Here are 11 crystals that contain platinum with their elastic constant C12, formation energy and maximum zone-centre phonon frequency without LO shift, all calculated with SevenNet-l3i5 in SevenNet 0.13.0.

| crystal | structure | C12 (GPa) | formation energy (eV/atom) | max. phonon at Γ, no LO shift (cm⁻¹) |
|---|---|---|---|---|
| MnPd9Pt2 | P-3m1 | 137.45 | −0.089 | 204.63 |
| Fe2PtSn | F-43m | 136.16 | −0.079 | 174.20 |
| TiAlCuPt | P4mm | 128.24 | −0.598 | 276.93 |
| PtRhIr2 | I4/mmm | 264.57 | 0.008 | 154.98 |
| Mn3CoNiPt | P4mm | 140.35 | −0.195 | 282.52 |
| Ni5Pd2Pt | P4/mmm | 122.98 | 0.001 | 223.99 |
| NiPtRu2 | P4/mmm | 222.15 | 0.112 | 200.54 |
| Al5NiPt4 | P3m1 | 128.11 | −0.741 | 326.19 |
| Co3PtSi3Ge | R3 | 169.47 | −0.479 | 378.09 |
| TiAlPtW | P4mm | 179.48 | −0.557 | 326.67 |
| CoPtSi | half-Heusler | 152.14 | −0.552 | 310.87 |

The formation energy and the maximum zone-centre phonon frequency without LO shift mostly run against each other. A higher formation energy usually comes with a lower maximum zone-centre phonon frequency without LO shift. Co3PtSi3Ge and TiAlCuPt go against this: Co3PtSi3Ge has the higher formation energy (−0.479 eV/atom against −0.598 eV/atom), yet its maximum zone-centre phonon frequency without LO shift is higher, 378.09 cm⁻¹ against 276.93 cm⁻¹. Of the crystals in the table, 3 contain aluminium. Their mean formation energy is −0.632 eV/atom, against −0.159 eV/atom for the others.